Change in volume per atom and distance to the site's neighbours for a set of indium-doped crystals that contain sulfur

This table gives the change in volume per atom and distance to the site's neighbours of 15 indium-doped crystals that contain sulfur. The figures were calculated, using PET-OMat-S within UPET.

| crystal | crystal structure | defect | change in volume (%) | mean distance to neighbours (Å) |
|---|---|---|---|---|
| Pb3SeS2 | P-3m1 | In-doped, cell of 24 atoms | −1.15 | 2.94 |
| SnPbSeS | R3m | In-doped, cell of 28 atoms | −0.54 | 2.99 |
| Sn3Pb3Se5S | P3m1 | In-doped, cell of 48 atoms | −0.17 | 3.04 |
| Lu2CdS4 | spinel | In-doped, cell of 28 atoms | −0.17 | 2.67 |
| CdS | wurtzite | In-doped, cell of 36 atoms | 0.31 | 2.52 |
| TiSn3S8 | R-3m | In-doped, cell of 24 atoms | 0.32 | 2.66 |
| Cd2SeS | P3m1 | In-doped, cell of 36 atoms | 0.45 | 2.58 |
| Cd4Se3S | P-43m | In-doped, cell of 32 atoms | 0.51 | 2.63 |
| Cd2HgSeS2 | P3m1 | In-doped, cell of 24 atoms | 0.60 | 2.59 |
| ZnHgS2 | P3m1 | In-doped, cell of 36 atoms | 0.62 | 2.51 |
| Cu2GeS3 | Imm2 | In-doped, cell of 30 atoms | 1.34 | 2.50 |
| ZnS | R3m | In-doped, cell of 36 atoms | 1.73 | 2.51 |
| ZnCdSeS | P3m1 | In-doped, cell of 36 atoms | 1.99 | 2.66 |
| Cu2SiS3 | Cc | In-doped, cell of 36 atoms | 2.42 | 2.48 |
| Zn2SeS | R3m | In-doped, cell of 28 atoms | 2.53 | 2.59 |

The largest change in volume per atom in the table belongs to In-doped Zn2SeS, at 2.53 %, and the smallest to In-doped Pb3SeS2, at −1.15 %. There is a tendency, rather than a strict rule, for a larger distance to the site's neighbours to accompany a smaller change in volume per atom. Compare In-doped ZnCdSeS with In-doped CdS. The distance to the site's neighbours is 2.66 Å for In-doped ZnCdSeS and 2.52 Å for In-doped CdS, so In-doped ZnCdSeS has the larger distance to the site's neighbours, but its change in volume per atom is larger: 1.99 % against 0.31 %. Although In-doped Lu2CdS4 and In-doped ZnCdSeS are almost matched in distance to the site's neighbours (2.67 Å versus 2.66 Å), they are well apart in change in volume per atom (−0.17 % versus 1.99 %). Averaged over the 3 crystals that contain lead, the change in volume per atom is −0.62 %. For the remaining crystals it is 1.05 %.